Computed effective hole mass and elastic constant C11 for a set of crystals that contain mercury

The table below summarises the effective hole mass and elastic constant C11 of 6 crystals that contain mercury. All values were obtained from PBEsol calculations performed in ABINIT.

| crystal | structure | hole mass (mₑ) | C11 (GPa) |
|---|---|---|---|
| AlGaHgS4 | I-4 | 0.41 | 63 |
| MgHgS2 | P-4m2 | 0.34 | 89 |
| Zn3HgSeS3 | P3m1 | 0.30 | 103 |
| Zn3HgSe2S2 | P3m1 | 0.24 | 100 |
| Zn2HgSe2S | I-4m2 | 0.12 | 96 |
| Zn2HgTe3 | I-4m2 | 0.09 | 78 |

Comparison of the effective hole mass with the elastic constant C11 reveals no consistent trend across these crystals. The highest elastic constant C11 in the table belongs to Zn3HgSeS3 (103 GPa), and the lowest to AlGaHgS4 (63 GPa).